Crystals that contain gallium: band gap and effective electron mass

Calculations with CP2K at the PBE+D3 level furnish the band gap and effective electron mass of the 15 crystals that contain gallium collected in the following table. Structural relaxation had been carried out in advance with PBE. The column giving the mean atomic mass is derived from the formula, not from the calculations. It should be borne in mind that such calculations say nothing about whether every one of these crystals can be synthesised. Some are purely hypothetical.

| crystal | mean atomic mass (u) | band gap (eV) | electron mass (mₑ) |
|---|---|---|---|
| LiGaAsI (R3m) | 70 | 0.7 | 0.069 |
| Al3GaIn2As6 (Cm) | 69 | 0.5 | 0.043 |
| GaIn5P6 (P31m) | 69 | 0.6 | 0.051 |
| Al2Ga2InAs5 (Cm) | 68 | 0.5 | 0.038 |
| Ga3AlAs4 (P-43m) | 67 | 0.5 | 0.030 |
| Ga2In3P5 (I-4m2) | 64 | 0.7 | 0.057 |
| AlGa4In3P8 (Pm) | 56 | 1.0 | 0.090 |
| AlGa3In2N6 (P3m1) | 46 | 0.5 | 0.104 |
| AlGaIn2O6 (Cm) | 42 | 1.3 | 0.202 |
| AlGa5N6 (R3) | 38 | 2.1 | 0.188 |
| CaGa4O7 (C2/c) | 36 | 2.5 | 0.354 |
| Al2GaInO6 (Cm) | 33 | 2.2 | 0.275 |
| AlGa3O6 (Cm) | 33 | 2.4 | 0.263 |
| GaB4P5 (Cm) | 27 | 0.5 | 0.304 |
| Al4GaBN6 (Cm) | 23 | 3.5 | 0.345 |

There is a general tendency for the effective electron mass to be larger in those crystals whose band gap is larger. The tendency does not hold for AlGa4In3P8 and GaB4P5. Although the band gap of AlGa4In3P8 is larger (1.0 eV as against 0.5 eV), its effective electron mass of 0.090 mₑ is smaller than the 0.304 mₑ of GaB4P5. A mean band gap of 2.1 eV is found for the 4 crystals that contain oxygen, and one of 1.0 eV for the remaining crystals.